Volume per atom and density of crystals of three elements from calculation

For 11 crystals of three elements, we calculated the volume per atom and density with SevenNet-l3i5, using SevenNet. The results are given below. Mean atomic masses are obtained from the formula and are not results of the calculations.

```
crystal            mean atomic mass (u)  volume per atom (Å³)  density (g/cm³)
CdSiAs2 (I-42d)                    72.6                  24.8              4.9
Hf8Al3Ga (P422)                   131.5                  20.2             10.8
TaNbO5 (I4mm)                      50.6                  19.5              4.3
TaIn2Ni (I4/mmm)                  117.3                  18.2             10.7
AsNO (I2_12_12_1)                  35.0                  15.8              3.7
TaAlRu2 (P4/mmm)                  102.5                  15.2             11.2
MnFeAs (P4/nmm)                    61.9                  13.2              7.8
YMn2O4 (I4_1/a)                    37.5                  11.7              5.3
InBO3 (R-3c)                       34.7                  10.9              5.3
Co2MoB4 (Immm)                     36.7                   8.3              7.4
FeCoB2 (Pmn2_1)                    34.1                   7.9              7.2
```

Crystals with a higher mean atomic mass tend to have a larger volume per atom as well. TaAlRu2 departs from this trend. Its mean atomic mass is higher than that of TaNbO5 (102.5 u against 50.6 u), yet its volume per atom is smaller (15.2 Å³ against 19.5 Å³). A further exception involves TaIn2Ni and CdSiAs2: TaIn2Ni has the higher mean atomic mass (117.3 u against 72.6 u for CdSiAs2), while its volume per atom (18.2 Å³) is smaller than that of CdSiAs2 (24.8 Å³). The volume per atom spans from 7.9 Å³ for FeCoB2 to 24.8 Å³ for CdSiAs2.